# Crystals of four elements: effective electron mass and minimum direct gap

I calculated the effective electron mass and minimum direct gap of 7 crystals of four elements with LDA, using VASP, and the values are collected in the table below. The crystal structures I started from were relaxed with rev-vdW-DF2. The column with the mean atomic mass is taken from the formula, not from the calculations.

<table>
<tr><th>crystal</th><th>electron mass (mₑ)</th><th>minimum direct gap (eV)</th><th>mean atomic mass (u)</th></tr>
<tr><td>AlB3AsN3 (Imm2)</td><td>0.6</td><td>2.00</td><td>22.04</td></tr>
<tr><td>AlB3SbN3 (Imm2)</td><td>0.6</td><td>1.67</td><td>27.90</td></tr>
<tr><td>W3MoTeSe7 (P3m1)</td><td>0.5</td><td>1.01</td><td>110.66</td></tr>
<tr><td>AlB3PN3 (Imm2)</td><td>0.5</td><td>2.07</td><td>16.55</td></tr>
<tr><td>InGe2SbS5 (P3m1)</td><td>0.4</td><td>0.66</td><td>60.24</td></tr>
<tr><td>Ge2BiSbS5 (P3m1)</td><td>0.2</td><td>0.44</td><td>70.70</td></tr>
<tr><td>GeSnBi4Te8 (C2/m)</td><td>0.1</td><td>0.34</td><td>146.29</td></tr>
</table>

As far as I can see, mean atomic mass tends to drop as minimum direct gap rises in this set. I'd point out W3MoTeSe7 and InGe2SbS5 as a counterexample. W3MoTeSe7 has a minimum direct gap of 1.01 eV and InGe2SbS5 one of 0.66 eV, while their mean atomic masses are 110.66 u and 60.24 u, so the mean atomic mass of W3MoTeSe7 is higher. I get the largest minimum direct gap for AlB3PN3 (2.07 eV) and the smallest minimum direct gap for GeSnBi4Te8 (0.34 eV).

Whether all these crystals can be made is not something these calculations reveal, and some of them exist only on paper.